## Lattice parameter a, density of states near the Fermi level and density of crystals of space group P3m1 that contain nitrogen

This table covers lattice parameter a, density of states near the Fermi level and density for 15 crystals of space group P3m1 that contain nitrogen. The numbers come from calculations. They were run in VASP 6.6.1 with r2SCAN.

```
crystal    a (Å)  DOS within 0.2 eV of the Fermi level (states/eV per atom)  density (g/cm³)
Al3SbAsN    3.82                                                      0.131             3.98
InBSbN      3.62                                                      0.116             6.24
BAsPN       3.10                                                      0.248             3.76
In2AsN      3.89                                                      0.150             6.14
TiMo3CN3    2.88                                                      0.307             8.02
Ta2Mo2CN3   2.91                                                      0.308            11.93
TiMoCN      2.96                                                      0.842             6.84
TiNb2MoN4   2.91                                                      0.371             7.72
Zr2NbCN2    3.24                                                      0.319             7.30
TiWN        2.99                                                      0.425            11.20
W3MoN4      2.91                                                      0.619            12.43
RuWCN       2.88                                                      0.451            12.65
Ta2WMoN4    2.88                                                      0.294            13.84
ZrHfTiN3    3.16                                                      0.343             8.98
Hf2TiC2N    3.19                                                      0.198            10.69
```

A similar lattice parameter a does not mean a similar density. TiNb2MoN4 has 2.91 Å and Ta2WMoN4 has 2.88 Å. Yet their density values are 7.72 g/cm³ and 13.84 g/cm³. Compare the lattice parameter a with the density. Crystals with a larger lattice parameter a mostly have a lower density. This is a tendency, not a rule. Hf2TiC2N and TiMoCN break this trend. Hf2TiC2N has the larger lattice parameter a of the two, 3.19 Å against 2.96 Å. Yet its density is higher: 10.69 g/cm³ against 6.84 g/cm³. Consider the crystals that contain arsenic. There are 3 of them. On average their lattice parameter a is 3.60 Å, against 3.04 Å for the others.